Crystals of two elements: density, minimum direct gap and volume per atom

For 9 crystals of two elements, the table gives the density, minimum direct gap and volume per atom. These are calculated values, obtained with r2SCAN+D4 in VASP. The mean atomic mass is not a calculated result. It follows directly from the chemical formula.

<table>
<tr><th>crystal</th><th>structure</th><th>density (g/cm³)</th><th>minimum direct gap (eV)</th><th>mean atomic mass (u)</th><th>volume per atom (Å³)</th></tr>
<tr><td>GaSb</td><td>zinc blende</td><td>5.58</td><td>0.5</td><td>95.7</td><td>28.5</td></tr>
<tr><td>InSe</td><td>P-6m2</td><td>5.40</td><td>0.8</td><td>96.9</td><td>29.8</td></tr>
<tr><td>AlSb</td><td>zinc blende</td><td>4.22</td><td>2.1</td><td>74.4</td><td>29.3</td></tr>
<tr><td>AlAs</td><td>zinc blende</td><td>3.74</td><td>2.7</td><td>51.0</td><td>22.6</td></tr>
<tr><td>BAs</td><td>zinc blende</td><td>5.25</td><td>3.5</td><td>42.9</td><td>13.6</td></tr>
<tr><td>AlP</td><td>zinc blende</td><td>2.37</td><td>4.0</td><td>29.0</td><td>20.3</td></tr>
<tr><td>MgS</td><td>zinc blende</td><td>2.09</td><td>4.2</td><td>28.2</td><td>22.4</td></tr>
<tr><td>NaI</td><td>rock salt</td><td>3.79</td><td>4.5</td><td>74.9</td><td>32.9</td></tr>
<tr><td>BeO</td><td>zinc blende</td><td>3.05</td><td>8.6</td><td>12.5</td><td>6.8</td></tr>
</table>

There is a general tendency for a higher mean atomic mass to go with a larger volume per atom. Do not expect it to hold for every pair. The trend does not hold for BAs compared with MgS. Although BAs has the higher mean atomic mass, 42.9 u against 28.2 u, its volume per atom of 13.6 Å³ is smaller than the 22.4 Å³ of MgS.

The volume per atom climbs steadily through AlP 20.3 Å³, AlAs 22.6 Å³, AlSb 29.3 Å³, where only one element changes, each time to the next one down the same group. Of all entries, NaI has the largest volume per atom (32.9 Å³) and BeO has the smallest volume per atom (6.8 Å³).